**Crystals that contain chlorine compared by band gaps**

For 6 crystals that contain chlorine, the band gaps below were computed with PW91 using PySCF. The crystal structures were relaxed beforehand with PBEsol. Mean atomic mass comes from the formula, not from the calculations.

| crystal | structure | band gap (eV) | mean atomic mass (u) |
|---|---|---|---|
| La2I2NCl | P-4m2 | 0.9 | 96.85 |
| Rb2SnCl6 | Fm-3m | 2.4 | 55.82 |
| Rb2SnBr2Cl4 | I4/mmm | 1.8 | 65.69 |
| TlCl | CsCl type | 1.9 | 119.91 |
| Mn2NCl | P-4m2 | 0.0 | 39.83 |
| CsAgCl2 | P4/mmm | 1.5 | 77.92 |

The mean atomic mass does not follow the band gap in any clear way here. At the extremes of band gap stand Rb2SnCl6 with 2.4 eV and Mn2NCl with 0.0 eV.